**Results on electron affinity and mean nearest-neighbour distance for sheets that contain tellurium**

Calculations with r2SCAN in VASP 6.6.1 have now been completed for 14 sheets that contain tellurium, and the table presents the resulting electron affinity and mean nearest-neighbour distance.

```json
[
  {"crystal": "SnTe", "electron affinity (eV)": 3.259, "mean nearest-neighbour distance (Å)": 2.907},
  {"crystal": "WTeSe", "electron affinity (eV)": 3.619, "mean nearest-neighbour distance (Å)": 2.607},
  {"crystal": "Ga3TeSe2", "electron affinity (eV)": 3.689, "mean nearest-neighbour distance (Å)": 2.471},
  {"crystal": "Ga2InTe3", "electron affinity (eV)": 3.744, "mean nearest-neighbour distance (Å)": 2.612},
  {"crystal": "InTe", "electron affinity (eV)": 3.778, "mean nearest-neighbour distance (Å)": 2.823},
  {"crystal": "Mo2TeSe3", "electron affinity (eV)": 3.954, "mean nearest-neighbour distance (Å)": 2.563},
  {"crystal": "PbPTe3", "electron affinity (eV)": 4.041, "mean nearest-neighbour distance (Å)": 2.578},
  {"crystal": "GaTeCl", "electron affinity (eV)": 4.164, "mean nearest-neighbour distance (Å)": 2.328},
  {"crystal": "VReTe4", "electron affinity (eV)": 4.228, "mean nearest-neighbour distance (Å)": 2.681},
  {"crystal": "CdMoTeO6", "electron affinity (eV)": 4.739, "mean nearest-neighbour distance (Å)": 1.864},
  {"crystal": "PtSnTe4", "electron affinity (eV)": 4.795, "mean nearest-neighbour distance (Å)": 2.745},
  {"crystal": "Sc2TeSe2", "electron affinity (eV)": 4.839, "mean nearest-neighbour distance (Å)": 2.746},
  {"crystal": "Zr4Te5Se3", "electron affinity (eV)": 4.921, "mean nearest-neighbour distance (Å)": 2.783},
  {"crystal": "Zr2SnTeSe3S2", "electron affinity (eV)": 5.504, "mean nearest-neighbour distance (Å)": 2.642}
]
```

The electron affinity ranges from 3.259 eV for SnTe to 5.504 eV for Zr2SnTeSe3S2. For these crystals, electron affinity and mean nearest-neighbour distance appear to vary independently of each other.